**Computed effective hole mass, effective electron mass and minimum direct gap of crystals that contain sulfur**

The table lists 6 crystals that contain sulfur with their effective hole mass, effective electron mass and minimum direct gap. We calculated these values with PBEsol+D3, using GPAW. The geometries come from an earlier relaxation with r2SCAN. Unlike the other columns, the mean atomic mass comes from the formula.

| crystal | structure | hole mass (mₑ) | electron mass (mₑ) | mean atomic mass (u) | minimum direct gap (eV) |
|---|---|---|---|---|---|
| Zn2CdHgS4 | P3m1 | 0.402 | 0.101 | 72 | 0.58 |
| ZnCdSeS | P3m1 | 0.288 | 0.096 | 72 | 0.67 |
| Zn3BeS4 | P3m1 | 0.484 | 0.204 | 42 | 2.49 |
| AlAgSeS | I2_12_12_1 | 0.985 | 0.172 | 61 | 1.50 |
| Be2InCuS4 | I-42m | 0.516 | 0.241 | 41 | 1.52 |
| Zn5Cd3S8 | P3m1 | 0.536 | 0.156 | 58 | 1.12 |

In most cases, the crystals with a larger effective electron mass have a lower mean atomic mass. Compare AlAgSeS with Zn5Cd3S8. The effective electron mass is larger for AlAgSeS (0.172 mₑ against 0.156 mₑ). The mean atomic mass is higher for AlAgSeS (61 u against 58 u). Be2InCuS4 has the largest effective electron mass in the table, at 0.241 mₑ. ZnCdSeS has the smallest, at 0.096 mₑ.